Computed elastic constant C44 and volume per atom: crystals of space group R3m

The table lists elastic constant C44 and volume per atom for 13 crystals of space group R3m, calculated with PET-OMat-S in UPET.

```
crystal     C44 (GPa)  volume per atom (Å³)
Mg2Cd3SeS4         15                25.649
Mn2NiAuBi2         24                21.431
GeSe               28                23.912
Ga4InAs5           29                24.992
Al2Cu2Ag           30                14.556
Al3In2P5           34                22.953
Mg4SnTeSe4         35                23.355
Al2NiCu4           47                12.587
AlGa6P4N3          51                16.737
Al3CoNi            64                13.612
HfTiGe             73                19.994
TaNbCo9W          106                11.865
GaBN2             129                 8.797
```

The volume per atom spans from 8.797 Å³ for GaBN2 to 25.649 Å³ for Mg2Cd3SeS4. Crystals whose volume per atom is larger tend to have a lower elastic constant C44. Compared with Al2NiCu4, HfTiGe has a larger volume per atom (19.994 Å³, 12.587 Å³) and still a higher elastic constant C44 (73 GPa, 47 GPa). The 3 crystals that contain selenium have a mean volume per atom of 24.305 Å³, the others one of 16.752 Å³.